# Calculated values of formation energy, band gap and mean nearest-neighbour distance for crystals that contain potassium

Using PBEsol in VASP, we calculated the formation energy, band gap and mean nearest-neighbour distance of 8 crystals that contain potassium, which the table below summarizes. Mean atomic masses are obtained from the formula and are not results of the calculations.

```
crystal      structure  mean atomic mass (u)  formation energy (eV/atom)  band gap (eV)  mean nearest-neighbour distance (Å)
KBe2BCl2O3         R32                 20.76                      −2.394            5.7                                1.776
KScZr2O6          Pmm2                 36.25                      −3.119            3.6                                2.072
KAlSnO4           P31c                 35.54                      −2.140            2.7                                1.938
RbK3ZnP2           R3m                 47.16                      −0.369            0.9                                2.845
K3NaIn4Te8        P422                101.27                      −0.642            0.8                                3.012
RbKY2Cd2As4         Cm                 82.69                      −0.700            0.7                                2.865
K6TeC            P-6m2                 46.77                       0.297            0.0                                3.174
K2InAgBr6        Fm-3m                 78.03                      −1.198            0.0                                2.914
```

The formation energy is highest for K6TeC (0.297 eV/atom) and lowest for KScZr2O6 (−3.119 eV/atom). Where the formation energy is higher, the mean nearest-neighbour distance is usually larger too. Compared with K2InAgBr6, RbK3ZnP2 has a higher formation energy (−0.369 eV/atom against −1.198 eV/atom) but a smaller mean nearest-neighbour distance (2.845 Å against 2.914 Å), contrary to the trend. Calculations with PBEsol usually underestimate band gaps relative to measurement. Such calculations leave open whether each crystal can be prepared. Some of them exist only on paper.